**Ionisation energy, electron affinity, surface energy and mean nearest-neighbour distance of films that contain oxygen**

For 17 films that contain oxygen we calculated the ionisation energy, electron affinity, surface energy and mean nearest-neighbour distance with PBE, using SIESTA, and the results are collected in the following table.

| crystal | crystal structure | film | ionisation energy (eV) | electron affinity (eV) | surface energy (J/m²) | mean nearest-neighbour distance (Å) |
|---|---|---|---|---|---|---|
| NaLuO2(001) | I4_1/amd | 10.1 Å | 4.17 | 1.059 | 0.869 | 2.2311 |
| MgO(001) | rock salt | 12.7 Å | 5.06 | 1.270 | 1.015 | 2.1287 |
| Sr2SO(11-20) | R-3m | 7.8 Å | 3.78 | 1.278 | 0.686 | 2.5106 |
| Sr2ZrHfO6(001) | P2_1/c | 11.7 Å | 5.52 | 1.881 | 1.261 | 2.1243 |
| La2Si3N4O3(100) | P-42_1m | 11.7 Å | 3.89 | 1.899 | 2.165 | 1.7930 |
| ZrO2(001) | P4_2/mnm | 8.1 Å | 4.89 | 2.003 | 1.839 | 2.0224 |
| Sc2BiBrO4(101) | P4/mmm | 10.8 Å | 5.51 | 2.804 | 0.506 | 2.1455 |
| BaTa2O6(100) | Pbam | 12.2 Å | 5.57 | 3.045 | 0.774 | 2.0141 |
| ScInCdO4(11-20) | R3m | 7.0 Å | 5.47 | 4.041 | 1.012 | 2.0952 |
| ZrTiO4(100) | Pmma | 3.9 Å | 6.94 | 4.120 | 0.645 | 1.9080 |
| AlGaO3(100) | C2/m | 17.7 Å | 7.16 | 4.237 | 0.563 | 1.8286 |
| Nb2O5(110) | C2/m | 11.0 Å | 6.48 | 4.310 | 0.627 | 1.8555 |
| Ta2O5(010) | Pmmn | 13.1 Å | 5.32 | 4.349 | 0.678 | 1.9244 |
| TiO2(10-11) | P3_121 | 7.8 Å | 7.78 | 4.431 | 0.328 | 1.8207 |
| LaNbSi2O8(100) | I-4m2 | 6.9 Å | 7.18 | 4.719 | 0.461 | 1.7515 |
| SiO2(0001) | P3_221 | 9.1 Å | 8.39 | 4.751 | 2.345 | 1.6138 |
| HfTiO4(100) | P-42_1m | 7.1 Å | 7.35 | 4.826 | 1.015 | 1.9185 |

- The mean nearest-neighbour distance and the electron affinity mostly move in opposite directions here.
- Ta2O5(010) and La2Si3N4O3(100) go against this. Although Ta2O5(010) has the larger mean nearest-neighbour distance of the two, 1.9244 Å against 1.7930 Å, its electron affinity is larger, 4.349 eV against 1.899 eV.
- Of the crystals in the table, Sr2SO(11-20) has the largest mean nearest-neighbour distance, at 2.5106 Å, and SiO2(0001) has the smallest mean nearest-neighbour distance, at 1.6138 Å.
- The mean nearest-neighbour distance is almost identical for La2Si3N4O3(100) and AlGaO3(100), 1.7930 Å against 1.8286 Å, yet their electron affinities differ clearly, 1.899 eV against 4.237 eV.